**Ionisation energy and band gap across films that contain oxygen**

Below are 7 films that contain oxygen. For each one, the table shows the ionisation energy and band gap that come out of our vdW-DF calculations in SIESTA. We take the crystal structures as relaxed beforehand with r2SCAN, and compute everything here on top of them.

```
crystal        crystal structure    film  ionisation energy (eV)  band gap (eV)
NbVO4(100)               P-42_1m   7.0 Å                     5.2           0.24
Cu2O(311)                  Pn-3m   5.1 Å                     5.3           0.81
Ta2O5(010)                  Cmmm  19.5 Å                     5.6           0.96
GeSnO4(010)                 Cmmm   6.6 Å                     7.7           1.40
ScInO3(11-20)                R3c   8.1 Å                     6.6           2.09
GeO2(001)               P4_12_12  10.8 Å                     8.0           2.31
YAsO4(001)                I4_1/a   8.4 Å                     7.2           3.88
```

When the band gap goes up, the ionisation energy mostly goes up with it. Take ScInO3(11-20) and GeSnO4(010). The band gap of ScInO3(11-20) is larger, 2.09 eV against 1.40 eV, but its ionisation energy, 6.6 eV, is lower than that of GeSnO4(010), 7.7 eV. If we scan the ionisation energy column, GeO2(001) comes out on top and NbVO4(100) ends up at the bottom.